**Calculated Poisson's ratio, elastic constant C11 and formation energy for crystals that contain manganese**

The table below lists the Poisson's ratio, elastic constant C11 and formation energy of 11 crystals that contain manganese, calculated with SevenNet-l3i5 in SevenNet.

```json
[
  {"crystal": "MnFe3CoNi3", "structure": "P-4m2", "Poisson's ratio": 0.23, "C11 (GPa)": 129.98, "formation energy (eV/atom)": 0.001},
  {"crystal": "MnFeNi9Pt", "structure": "P4mm", "Poisson's ratio": 0.33, "C11 (GPa)": 262.14, "formation energy (eV/atom)": -0.082},
  {"crystal": "MnAlFe2", "structure": "Heusler", "Poisson's ratio": 0.34, "C11 (GPa)": 217.27, "formation energy (eV/atom)": -0.236},
  {"crystal": "V2MnFe", "structure": "P4/mmm", "Poisson's ratio": 0.42, "C11 (GPa)": 333.00, "formation energy (eV/atom)": -0.278},
  {"crystal": "Mn3Pt", "structure": "Cu3Au type", "Poisson's ratio": 0.36, "C11 (GPa)": 320.37, "formation energy (eV/atom)": -0.030},
  {"crystal": "MnSi2", "structure": "I4/mcm", "Poisson's ratio": 0.32, "C11 (GPa)": 243.57, "formation energy (eV/atom)": -0.354},
  {"crystal": "MnPt", "structure": "P4/mmm", "Poisson's ratio": 0.38, "C11 (GPa)": 223.31, "formation energy (eV/atom)": -0.393},
  {"crystal": "NbMnGaCo", "structure": "F-43m", "Poisson's ratio": 0.44, "C11 (GPa)": 146.47, "formation energy (eV/atom)": -0.270},
  {"crystal": "MnFeNi3Pt3", "structure": "P4mm", "Poisson's ratio": 0.38, "C11 (GPa)": 367.17, "formation energy (eV/atom)": -0.133},
  {"crystal": "MnCo4Ni3", "structure": "P-4m2", "Poisson's ratio": 0.27, "C11 (GPa)": 223.25, "formation energy (eV/atom)": 0.003},
  {"crystal": "MnFeNi", "structure": "P3m1", "Poisson's ratio": 0.27, "C11 (GPa)": 362.45, "formation energy (eV/atom)": -0.005}
]
```

The upper end of the formation energy range was 0.003 eV/atom, for MnCo4Ni3. The lower end was -0.393 eV/atom, for MnPt. A higher formation energy mostly went together with a lower Poisson's ratio. The trend did not hold for MnFeNi3Pt3 compared with MnSi2. Although MnFeNi3Pt3 had the higher formation energy (-0.133 eV/atom versus -0.354 eV/atom), its Poisson's ratio (0.38) was higher than that of MnSi2 (0.32). Averaged over the 5 crystals that contain nickel, the formation energy was -0.043 eV/atom. For the rest it was -0.260 eV/atom.